**Films that contain titanium: mean nearest-neighbour distance and surface energy**

For 11 films that contain titanium, the table reports the mean nearest-neighbour distance and surface energy, computed at the PET-OMat-S level in UPET.

| crystal | crystal structure | film | mean nearest-neighbour distance (Å) | surface energy (J/m²) |
|---|---|---|---|---|
| ZrTi2WC4(11-20) | R-3m | 4.7 Å | 2.12 | 3.079 |
| TiNbCu2(100) | P2/m | 9.6 Å | 2.64 | 1.964 |
| HfTiSi4(110) | F222 | 8.5 Å | 2.54 | 1.942 |
| Ti3MoN2(010) | Imm2 | 4.2 Å | 2.00 | 1.776 |
| TiCu2AgW(110) | I4mm | 5.7 Å | 2.63 | 1.756 |
| TiMoSi3Ge(100) | C2 | 8.3 Å | 2.52 | 1.704 |
| TiSiC2(10-10) | P6_3mc | 5.5 Å | 1.87 | 1.535 |
| Ti2Ag2SiGe(100) | Pmn2_1 | 7.6 Å | 2.56 | 1.506 |
| TiGaSb(100) | Fdd2 | 6.6 Å | 2.70 | 1.086 |
| Ti2CrN3(110) | I4/mmm | 8.4 Å | 2.03 | 0.938 |
| TiSnSe4(110) | Imma | 10.6 Å | 2.54 | 0.198 |

Values of the surface energy lie between 0.198 J/m², for TiSnSe4(110), and 3.079 J/m², for ZrTi2WC4(11-20). The values of the mean nearest-neighbour distance and of the surface energy appear unrelated across these crystals. Ti2Ag2SiGe(100) and TiSnSe4(110) have nearly the same mean nearest-neighbour distance (2.56 Å and 2.54 Å) but clearly different values of the surface energy (1.506 J/m² and 0.198 J/m²).